The table below lists the defect formation energy, maximum shift of a host atom and maximum gap near the Fermi level of 8 lithium vacancies in crystals that contain oxygen, as I calculated them with PBEsol in VASP 6.6.1.

```
crystal	crystal structure	defect	defect formation energy (eV)	max. shift of a host atom (Å)	max. gap near the Fermi level (eV)
LiAlO2	R-3m	Li vacancy, cell of 27 atoms	4.98	0.06	6.44
Li3AlGa2O6	C2/m	Li vacancy (site 2 of 2), cell of 35 atoms	4.94	0.06	4.36
NaLiTaNbO6	R3	Li vacancy, cell of 39 atoms	5.49	0.14	4.18
Li8PbO6	R-3	Li vacancy (3-fold site), cell of 29 atoms	4.23	0.20	2.45
LiAlSn2O6	R3	Li vacancy, cell of 39 atoms	5.52	0.12	2.27
LiO	P-62m	Li vacancy (site 2 of 2), cell of 35 atoms	3.25	0.14	2.14
Li16TaNbP8O	R3	Li vacancy (site 3 of 8), cell of 26 atoms	2.20	0.39	1.78
LiAuO	Cmme	Li vacancy, cell of 23 atoms	3.22	0.40	1.35
```

The defect formation energy and the maximum shift of a host atom tend to move in opposite directions, with some exceptions. The tendency does not hold for the Li vacancy in NaLiTaNbO6 and the Li vacancy in Li3AlGa2O6. The defect formation energy of the Li vacancy in NaLiTaNbO6 is higher (5.49 eV against 4.94 eV), but its maximum shift of a host atom (0.14 Å) is larger than that of the Li vacancy in Li3AlGa2O6 (0.06 Å). The defect formation energy ranges from 2.20 eV for the Li vacancy in Li16TaNbP8O to 5.52 eV for the Li vacancy in LiAlSn2O6. For the crystals that contain aluminium, 3 in all, the defect formation energy averages 5.15 eV, while the others average 3.68 eV.